The shear modulus, Poisson's ratio and elastic constant C44 of crystals that contain lithium

Each of the 20 crystals that contain lithium in the table has its shear modulus, Poisson's ratio and elastic constant C44 from a calculation with PBE, run in VASP.

\begin{tabular}{lrrrr}
\hline
crystal & structure & shear modulus (GPa) & Poisson's ratio & C44 (GPa) \\
\hline
Li3Ge & Fm-3m & 23.3 & 0.2135 & 42.96 \\
Li2NbAsO6 & R-3 & 117.1 & 0.2009 & 130.50 \\
Li3P & Fm-3m & 37.8 & 0.1713 & 64.30 \\
LiAl5S8 & F-43m & 37.8 & 0.2856 & 56.88 \\
Li2TaSbO6 & P4/m & 98.8 & 0.2326 & 71.04 \\
Li3Zn & Fm-3m & 8.9 & 0.3334 & 21.00 \\
Li2InPt & F-43m & 21.1 & 0.3677 & 43.02 \\
NaLiBi2O6 & R3 & 56.1 & 0.2319 & 68.47 \\
Li6CdCl8 & Fm-3m & 15.6 & 0.2580 & 20.09 \\
Na2LiInP2 & P-4m2 & 22.9 & 0.2481 & 18.92 \\
LiZnN & half-Heusler & 83.7 & 0.2044 & 67.17 \\
Li3As & P6/mmm & 12.5 & 0.2912 & 2.06 \\
Li3Bi & P6\_3/mmc & 20.9 & 0.1779 & 13.65 \\
LiPO2 & R-3m & 54.2 & 0.2853 & 39.03 \\
Li2LaIn & Heusler & 26.6 & 0.2201 & 26.60 \\
LiZn2Au & Heusler & 23.6 & 0.3690 & 60.98 \\
LiAgF2 & P3m1 & 13.9 & 0.3618 & 8.52 \\
LiMnAsO4 & I-4 & 17.5 & 0.3447 & 26.52 \\
CsLiS & P6\_3/mmc & 16.0 & 0.2238 & 14.00 \\
NaLiCl2 & P4/mmm & 16.7 & 0.2441 & 16.08 \\
\hline
\end{tabular}

The highest shear modulus belongs to Li2NbAsO6 (117.1 GPa), the lowest shear modulus to Li3Zn (8.9 GPa). There is a tendency for the elastic constant C44 to be higher in crystals whose shear modulus is higher.

Compare Li3Bi with Li3Zn: a higher shear modulus for Li3Bi (20.9 GPa against 8.9 GPa) comes with a lower elastic constant C44 (13.65 GPa against 21.00 GPa). Among the 5 crystals that contain oxygen, the mean shear modulus is 68.7 GPa. The other crystals give a mean of 25.4 GPa.